Results for crystals of space group P2 that contain bismuth: formation energy and band gap

Using VASP at the PBEsol level, we calculated the formation energy and band gap of 11 crystals of space group P2 that contain bismuth. The table summarizes the results. Unlike the other columns, the mean atomic mass comes directly from the formula, not from the calculations.

| crystal | formation energy (eV/atom) | mean atomic mass (u) | band gap (eV) |
|---|---|---|---|
| TaNbBi2O8 | −2.27 | 68.32 | 2.37 |
| Li6BiAsO8 | −1.76 | 28.35 | 1.99 |
| Li6BiSbO8 | −1.79 | 31.27 | 1.98 |
| TaAl2BiO8 | −2.41 | 47.66 | 1.56 |
| Na6BiSbO8 | −1.59 | 37.29 | 1.34 |
| K6BiSbO8 | −1.50 | 43.33 | 1.15 |
| CrMoBi4 | 0.41 | 163.98 | 0.00 |
| AgAuSn6Bi2 | −0.04 | 143.51 | 0.00 |
| NiAuSn6Bi2 | −0.10 | 138.59 | 0.00 |
| AuPdSn6Bi2 | −0.17 | 143.36 | 0.00 |
| Ag6BiSbO8 | −0.55 | 69.12 | 0.00 |

The band gap drops steadily as one element descends its group: Li6BiSbO8 1.98 eV, Na6BiSbO8 1.34 eV, K6BiSbO8 1.15 eV. In most cases, the formation energy is lower where the band gap is larger. The trend does not hold for Li6BiAsO8 and TaAl2BiO8. Although the band gap of Li6BiAsO8 is larger (1.99 eV versus 1.56 eV), its formation energy, −1.76 eV/atom, is higher than that of TaAl2BiO8, −2.41 eV/atom. The mean band gap is 1.48 eV among the 7 crystals that contain oxygen and 0.00 eV among the others.